## A table of crystals of space group Fm-3m that contain palladium and their density and formation energy

We calculated the density and formation energy of 6 crystals of space group Fm-3m that contain palladium. The method was PBE, and the program was VASP 6.6.1. The results fill the table below. The mean atomic mass is simply worked out from the chemical formula, not from the calculations. With PBE, crystals usually end up slightly larger than in measurements. So the densities are slightly too low.

| crystal | mean atomic mass (u) | density (g/cm³) | formation energy (eV/atom) |
|---|---|---|---|
| Cs2AgPdF6 | 59 | 5.447 | -1.911 |
| Au3Pd | 174 | 16.696 | -0.052 |
| Cs2AuPdF6 | 68 | 6.223 | -1.773 |
| Cs2CuPdF6 | 55 | 5.629 | -1.929 |
| AuPd3 | 129 | 13.358 | 0.001 |
| Ni3Pd | 71 | 9.599 | 0.119 |

Crystals with a higher formation energy mostly have a higher mean atomic mass as well. The rule is not strict, though. Ni3Pd and Au3Pd go against the trend. The formation energy is 0.119 eV/atom for Ni3Pd and -0.052 eV/atom for Au3Pd. But the mean atomic mass is 71 u for Ni3Pd and 174 u for Au3Pd, so it is lower for Ni3Pd.